Table of band gaps, crystals of space group P3m1 that contain selenium

The table lists 14 crystals of space group P3m1 that contain selenium with their band gaps, calculated with SCAN in VASP 6.6.1. Geometries: relaxed earlier with r2SCAN. The mean atomic mass is not a calculated result. It follows from the formula.

| crystal | mean atomic mass (u) | band gap (eV) |
|---|---|---|
| Mg3Te2Se | 67.85 | 2.42 |
| Mg3Zn3Se2S4 | 46.27 | 2.27 |
| ZnCdSeS | 72.21 | 1.60 |
| Zn3Cd3Se2S4 | 68.30 | 1.59 |
| MgCd2Se3 | 81.01 | 1.42 |
| Zn2CdSe3 | 80.01 | 1.21 |
| Cd2TeSe | 107.85 | 0.50 |
| ZnHgSeS | 94.25 | 0.50 |
| MgSn2Pb3Se6 | 113.10 | 0.18 |
| ZrHfTiSe6 | 87.93 | 0.00 |
| Cd2HgTe2Se | 126.60 | 0.00 |
| ZnHgSe2 | 105.98 | 0.00 |
| Sb8TeSe3 | 111.55 | 0.00 |
| Cd4Hg2TeSe5 | 114.44 | 0.00 |

Mean band gap: 1.57 eV for the 4 crystals that contain magnesium, 0.54 eV for all others. A tendency is seen for the band gap to be smaller in crystals whose mean atomic mass is higher. An exception is Cd2TeSe: its mean atomic mass is higher than that of ZrHfTiSe6 (107.85 u against 87.93 u), yet its band gap is larger (0.50 eV against 0.00 eV). MgSn2Pb3Se6 and ZnHgSe2 likewise depart from the tendency. The mean atomic mass of MgSn2Pb3Se6 is higher (113.10 u against 105.98 u), but its band gap, at 0.18 eV, is larger than the 0.00 eV of ZnHgSe2.